This table collects volume per atom and band gap for 11 crystals of space group C2, all obtained from LDA calculations in SIESTA 5.4.2.

| crystal | volume per atom (Å³) | band gap (eV) |
|---|---|---|
| Sc2B3N5 | 8.43 | 1.687 |
| ZrHfTi4N6 | 9.98 | 0.000 |
| TaNbN2 | 10.50 | 0.415 |
| LiAg3Pt2H4 | 10.73 | 0.000 |
| In5As3N2 | 21.81 | 0.000 |
| Al3In2As5 | 24.49 | 1.070 |
| Ga2In8As8PN | 24.89 | 0.000 |
| MgZnSi2Sb2As2 | 25.06 | 0.439 |
| In2CuAuTe2Se2 | 28.09 | 0.000 |
| Mg2Ag4SiGeTe8 | 29.91 | 0.288 |
| ZnCd2Te3 | 31.26 | 0.855 |

The data give no clear link between the volume per atom and the band gap. Expect the LDA band gaps to be lower than measured ones, as is usual for this method.